**Results for arsenic-doped crystals: distance to the site's neighbours and change in volume per atom**

Below are the distance to the site's neighbours and change in volume per atom of 13 arsenic-doped crystals, all calculated with SevenNet-l3i5 using SevenNet 0.13.0.

```
crystal     crystal structure                                                             defect  mean distance to neighbours (Å)  change in volume (%)
KMgSb                  P6_3mc                                         As-doped, cell of 24 atoms                           2.6328                −2.048
Mg2AlAgTe4              I-42m                                         As-doped, cell of 40 atoms                           2.5330                −1.151
Fe2TeSe                 P-6m2                                         As-doped, cell of 32 atoms                           2.5741                −0.540
Si3Ge2                   C2/m                                         As-doped, cell of 30 atoms                           2.4858                 0.078
Y2CdSe4              I4_1/amd                                         As-doped, cell of 28 atoms                           2.7745                 0.101
MgZnSe2                  P3m1                                         As-doped, cell of 36 atoms                           2.4488                 0.109
Si2Ge3Sn                I-4m2  As-doped, +1% biaxial strain in the (001) plane, cell of 30 atoms                           2.5930                 0.376
Ni2MoSi3                  R3m                                         As-doped, cell of 24 atoms                           2.2913                 1.132
ZnCd2S3                  P3m1                                         As-doped, cell of 24 atoms                           2.5833                 1.562
ZnAl2O4                spinel                                         As-doped, cell of 56 atoms                           2.1292                 1.748
ScGa2N3                P6_3mc                                         As-doped, cell of 48 atoms                           2.4109                 2.497
AlGa5N6                    R3                                         As-doped, cell of 48 atoms                           2.2699                 3.011
ZnWO4                    P2/c                                         As-doped, cell of 24 atoms                           2.0139                26.779
```

Where the distance to the site's neighbours is larger, the change in volume per atom is mostly smaller. Against this trend, As-doped Y2CdSe4 has a change in volume per atom of 0.101 %, which is larger than the −1.151 % of As-doped Mg2AlAgTe4, although its distance to the site's neighbours of 2.7745 Å is larger than the 2.5330 Å of As-doped Mg2AlAgTe4. I found a further exception in As-doped Si2Ge3Sn and As-doped Si3Ge2. The distance to the site's neighbours of As-doped Si2Ge3Sn is larger (2.5930 Å versus 2.4858 Å for As-doped Si3Ge2), but its change in volume per atom is larger than that of As-doped Si3Ge2 (0.376 % versus 0.078 %). The change in volume per atom is largest for As-doped ZnWO4 (26.779 %) and smallest for As-doped KMgSb (−2.048 %).